Computed density and mean nearest-neighbour distance for crystals that contain titanium

Listed below are the density and mean nearest-neighbour distance of 16 crystals that contain titanium, as calculated with rev-vdW-DF2 in VASP. No calculation is required for the mean atomic mass, which is determined by the formula.

| crystal | density (g/cm³) | mean atomic mass (u) | mean nearest-neighbour distance (Å) |
|---|---|---|---|
| TiAl3 (I4/mmm) | 3.39 | 32 | 2.710 |
| TiMnBr2O2 (Pmm2) | 4.37 | 49 | 2.175 |
| TiBr3 (R-3) | 4.45 | 72 | 2.574 |
| TiSn4Se2S8 (P3m1) | 4.53 | 62 | 2.584 |
| Ti2WMoS8 (P3m1) | 4.76 | 53 | 2.420 |
| TiVC (R3m) | 5.15 | 37 | 2.044 |
| TiSnSe4 (P-3m1) | 5.56 | 80 | 2.651 |
| TiSnTeSe3 (P2_1/m) | 5.74 | 89 | 2.661 |
| Ti4Te6SeS (P3m1) | 5.80 | 89 | 2.694 |
| TiMoSnSe6 (P3m1) | 6.02 | 82 | 2.614 |
| Ti4Te7Se (P3m1) | 6.04 | 97 | 2.753 |
| TiTe2 (R3m) | 6.20 | 101 | 2.787 |
| TiGe2SbTe5 (P3m1) | 6.25 | 106 | 2.888 |
| TiCu (P4/nmm) | 6.54 | 56 | 2.587 |
| TiCdNiTe4 (R3m) | 7.01 | 104 | 2.744 |
| TiSb2 (I4/mcm) | 7.47 | 97 | 2.895 |

Values of the mean nearest-neighbour distance range from 2.044 Å for TiVC to 2.895 Å for TiSb2. In most cases, the mean nearest-neighbour distance is larger where the mean atomic mass is higher. Counter to the trend, TiBr3 shows a mean nearest-neighbour distance of 2.574 Å, which is smaller than the 2.710 Å found for TiAl3, even though TiBr3 has the higher mean atomic mass (72 u against 32 u).

These calculations leave open whether every crystal listed can actually be prepared. Some of them exist only on paper.